### Volume per atom and maximum zone-centre phonon frequency without LO shift of crystals that contain magnesium, a worked exercise

Consider the following 14 crystals that contain magnesium. Their volume per atom and maximum zone-centre phonon frequency without LO shift were calculated using SevenNet 0.13.0 at the SevenNet-0 level, and the results are given in the table.

| crystal | volume per atom (Å³) | max. phonon at Γ, no LO shift (cm⁻¹) |
|---|---|---|
| Mg2CdWO6 (Imm2) | 15.845 | 808.46 |
| MgHgO2 (Pmn2_1) | 14.955 | 518.17 |
| Mg4HfTiO8 (P222_1) | 11.522 | 683.44 |
| Mg2SiGeO6 (R3) | 9.587 | 725.47 |
| MgCdSi (I-4m2) | 22.596 | 292.97 |
| MgZnS2 (P-4m2) | 21.680 | 312.81 |
| SrMgCl4 (Cmc2_1) | 25.940 | 293.06 |
| MgZnSn4O10 (Amm2) | 13.590 | 698.70 |
| MgTiO3 (C2/m) | 11.937 | 823.25 |
| MgZnF4 (Cmmm) | 11.776 | 483.80 |
| MgZrAl2O6 (Imm2) | 9.769 | 740.61 |
| Mg3Zn2O5 (C2/m) | 9.854 | 541.85 |
| MgZnSi2O6 (R3) | 9.192 | 771.22 |
| CaMg2Bi2 (P-3m1) | 30.971 | 184.70 |

Crystals with a higher maximum zone-centre phonon frequency without LO shift tend, on the whole, to have a smaller volume per atom. This does not hold for every pair. Although the maximum zone-centre phonon frequency without LO shift of Mg2CdWO6 (808.46 cm⁻¹) is higher than that of Mg3Zn2O5 (541.85 cm⁻¹), the volume per atom of Mg2CdWO6 is larger: 15.845 Å³ against 9.854 Å³. Averaged over the 9 crystals that contain oxygen, the maximum zone-centre phonon frequency without LO shift comes to 701.24 cm⁻¹, compared with 313.47 cm⁻¹ for the rest. Of all the crystals listed, MgTiO3 has the highest maximum zone-centre phonon frequency without LO shift (823.25 cm⁻¹) and CaMg2Bi2 the lowest (184.70 cm⁻¹).